Elastic constant C44, Young's modulus and elastic constant C12 for a set of crystals that contain carbon

In the table below, 7 crystals that contain carbon are listed together with their elastic constant C44, Young's modulus and elastic constant C12, which were calculated with PET-OMat-S using UPET.

\begin{tabular}{lrrrr}
\hline
crystal & structure & C44 (GPa) & Young's modulus (GPa) & C12 (GPa) \\
\hline
CdCoC2S6 & R-3 & 12 & 60.47 & 41.28 \\
HfSiC2 & P-4m2 & 4 & 78.24 & 58.60 \\
GePbC2 & P6\_3mc & 70 & 202.29 & 72.38 \\
TiAlC2 & R-3m & 78 & 237.00 & 121.69 \\
Hf3NbC4 & R-3m & 190 & 422.15 & 121.84 \\
Zr2HfCN2 & I4/mmm & 129 & 373.23 & 168.99 \\
NbWC2 & P4/mmm & 126 & 416.78 & 271.09 \\
\hline
\end{tabular}

- A higher Young's modulus tends to go with a higher elastic constant C44 in this table.
- HfSiC2 and CdCoC2S6 run against this tendency. Although HfSiC2 has the higher Young's modulus (78.24 GPa, compared with 60.47 GPa for CdCoC2S6), its elastic constant C44 of 4 GPa is lower than the 12 GPa of CdCoC2S6.
- The lowest Young's modulus is obtained for CdCoC2S6, with 60.47 GPa, and the highest for Hf3NbC4, with 422.15 GPa.